**Calculated density of states near the Fermi level and distance to the site's neighbours, point defects in crystals that contain carbon**

This entry records the density of states near the Fermi level and distance to the site's neighbours of 10 point defects in crystals that contain carbon. The values came from PBEsol calculations run in VASP 6.6.1.

```
crystal,crystal structure,defect,DOS within 0.4 eV of the Fermi level (states/eV per atom),mean distance to neighbours (Å)
GaMo2C,P6_3/mmc,12.5% N,0.59,2.10
TaMoC2,P-6m2,11.1% Nb,0.51,2.26
Ti7CN6,R-3m,16.7% O,0.41,2.19
WMoC2,Pmm2,25% B,0.35,2.21
NbW2CN2,Amm2,10% O,0.35,2.24
TaNbC2,P4/mmm,"Zr-doped, cell of 32 atoms",0.34,2.26
Ti2Ta2NbC5,R3m,16.7% W,0.31,2.18
HfTa2C3,P-3m1,5.56% P,0.28,2.44
Hf3CN2,P-3m1,5.56% Pb,0.25,2.46
HfC,rock salt,"P-doped, cell of 32 atoms",0.16,2.44
```

The largest distance to the site's neighbours in the table was found for Hf3CN2 with 5.56% Pb, at 2.46 Å. The smallest distance to the site's neighbours was that of GaMo2C with 12.5% N, at 2.10 Å. A higher density of states near the Fermi level tended to go with a smaller distance to the site's neighbours in this table. TaMoC2 with 11.1% Nb and Ti2Ta2NbC5 with 16.7% W were one exception. Although TaMoC2 with 11.1% Nb had the higher density of states near the Fermi level (0.51 states/eV per atom, against 0.31 states/eV per atom for Ti2Ta2NbC5 with 16.7% W), its distance to the site's neighbours of 2.26 Å was larger than the 2.18 Å of Ti2Ta2NbC5 with 16.7% W. The 3 crystals that contain hafnium had a mean distance to the site's neighbours of 2.45 Å. The others had a mean of 2.21 Å.